# Net spin moment per atom and work function for a set of films with (010) faces that contain oxygen

The table below lists the net spin moment per atom and work function of 9 films with (010) faces that contain oxygen, all calculated with PBEsol in GPAW 26.7.0.

\begin{tabular}{lrrrr}
\hline
crystal & crystal structure & film & net moment per atom (μB) & work function (eV) \\
\hline
TiVO4(010) & Cmmm & 13.0 Å & 0.2 & 5.342 \\
Nb2VWO8(010) & Cmm2 & 3.4 Å & 0.2 & 4.986 \\
NaCoO2(010) & Pmmn & 8.6 Å & 0.2 & 3.332 \\
MgZn2CuO4(010) & – & 11 Å, Cu at the surface & 0.1 & 6.033 \\
TaCrO4(010) & Cmmm & 9.8 Å & 0.5 & 5.338 \\
Ir3Ru3Se2O10(010) & – & 10 Å, Se at the surface & 0.0 & 5.158 \\
TiTaO4(010) & Cmmm & 10.1 Å & 0.1 & 4.356 \\
CrPbO4(010) & Cmmm & 10.1 Å & 0.3 & 5.781 \\
NbVO4(010) & Pmma & 7.8 Å & 0.3 & 4.061 \\
\hline
\end{tabular}

Within this set, the net spin moment per atom and the work function do not follow each other in any clear way. The work function spans from 3.332 eV for NaCoO2(010) up to 6.033 eV for MgZn2CuO4(010).